Calculated maximum atomic spin moments of crystals that contain nickel

For 15 crystals that contain nickel we compute the maximum atomic spin moments with PBE, using FLEUR MaX-R8.1, and collect the results in the table below. All structures enter these calculations after a prior relaxation with PBEsol. The calculations do not produce the mean atomic mass. We obtain it from the formula.

| crystal | mean atomic mass (u) | max. spin moment of an atom (μB) |
|---|---|---|
| NaNiO2 (P6_3/mmc) | 28.4 | 0.00 |
| NiSb2O6 (P-31m) | 44.2 | 1.65 |
| Al3FeCo2Ni2 (I4mm) | 46.5 | 2.77 |
| Mn2Fe5Ni (Amm2) | 56.0 | 2.13 |
| MnNi (Amm2) | 56.8 | 2.09 |
| FeNi (Pmm2) | 57.3 | 2.67 |
| Mn3CoNi8 (Pmmm) | 57.8 | 3.05 |
| Al4Co2NiIr (Pmm2) | 59.6 | 0.46 |
| Ni7Ru (Im-3m) | 64.0 | 0.86 |
| Co4NiCu2Ru (P2/m) | 65.3 | 1.73 |
| Fe2Co3Ni2Pt (Fmm2) | 75.1 | 2.65 |
| NiRh (R-3m) | 80.8 | 0.71 |
| NiPd (WC type) | 82.6 | 0.84 |
| Fe5Ni2Pt3 (P4/mmm) | 98.2 | 2.83 |
| MnNiPdPt (Pmmm) | 103.8 | 3.53 |

Among these crystals, MnNiPdPt has the largest maximum atomic spin moment, 3.53 μB, and NaNiO2 the smallest, 0.00 μB. Across the table, the maximum atomic spin moment and the mean atomic mass vary without a recognizable pattern. For the 3 crystals that contain platinum, the maximum atomic spin moment averages 3.00 μB. The remaining crystals average 1.58 μB.